The band gaps of crystals that contain sulfur, as calculated

For 14 crystals that contain sulfur, I calculated the band gaps with revPBE in SIESTA, and the results are in the table below. The crystal structures were relaxed with PBE before these calculations. Keep in mind that the mean atomic mass comes from the formula, not from the calculations.

```
crystal     structure  band gap (eV)  mean atomic mass (u)
Zn2CdSeS2        Imm2          1.454                 64.38
CaFe2S4      I4_1/amd          0.000                 40.00
Zr2HfGeS8       P-42m          0.739                 57.50
Ca4NbPS8         C2/m          0.000                 38.62
LaSO             Cmce          1.490                 62.32
B2TeS2         I4_1md          1.752                 42.67
Ca4NbBiS8        C2/m          0.000                 51.33
BaZrS3       P6_3/mmc          0.000                 64.95
HgPbSeS           R3m          0.275                129.71
Pb2SeS         P4/mmm          0.489                131.36
Ca4NbSbS8        C2/m          0.000                 45.10
Pb4SeS3          R-3m          0.582                125.49
MgMn5Se3S3       P3m1          0.358                 52.67
Sr2ScS3F         I4mm          1.857                 47.91
```

I can't see any clear relation between the band gap and the mean atomic mass in this table.

Band gaps calculated with revPBE are usually smaller than measured ones.